## Computed minimum direct gaps for crystals of space group I-42m

We calculate minimum direct gaps for 11 crystals of space group I-42m with HSE06, running the unnamed code, and list the results below. Before these calculations, another method, r2SCAN, relaxes the crystal structures. The mean atomic mass follows from the formula of each crystal and is no output of the calculations.

| crystal | minimum direct gap (eV) | mean atomic mass (u) |
|---|---|---|
| InAgHg2Te4 | 0.4 | 141.8 |
| Cu2HgSnSe4 | 0.3 | 95.3 |
| BaNa2SiTe4 | 1.8 | 90.2 |
| LiGa2CuTe4 | 1.0 | 90.0 |
| Cu2ZnSnSe4 | 0.6 | 78.4 |
| LaLuAl2O6 | 5.4 | 46.4 |
| LaYGa2O6 | 5.1 | 46.3 |
| Be2GaCuS4 | 3.6 | 34.9 |
| MgGa2SiN4 | 4.4 | 31.0 |
| Be2AlCuS4 | 3.5 | 29.6 |
| Be3CdO4 | 4.8 | 25.4 |

The table shows the mean atomic mass mostly running against the minimum direct gap: larger minimum direct gap, lower mean atomic mass. LaLuAl2O6 and Be2AlCuS4 do not fit the tendency. With the larger minimum direct gap (5.4 eV against 3.5 eV), LaLuAl2O6 still has the higher mean atomic mass (46.4 u against 29.6 u). The 3 crystals that contain oxygen have a mean minimum direct gap of 5.1 eV. The others average 1.9 eV.